This file holds density of states near the Fermi level and work function for 6 films that contain oxygen. The values come from vdW-DF-cx calculations run in VASP 6.6.1. Before these calculations, all structures had been relaxed with PBEsol.

| crystal | crystal structure | film | DOS within 0.2 eV of the Fermi level (states/eV per atom) | work function (eV) |
|---|---|---|---|---|
| CrPbO4(010) | Cmmm | 13.4 Å | 0.4 | 6.009 |
| V5Se2O8(100) | – | 11 Å, Se at the surface | 0.5 | 5.176 |
| VO2(100) | – | 11 Å, O at the surface | 0.5 | 5.856 |
| V5S2O8(100) | – | 11 Å, S at the surface | 0.5 | 5.861 |
| CuO(101) | P4_2/mmc | 10.1 Å | 0.6 | 5.543 |
| IrO2(100) | rutile | 11.2 Å | 0.8 | 6.166 |

The density of states near the Fermi level does not follow the work function in any clear way in these data.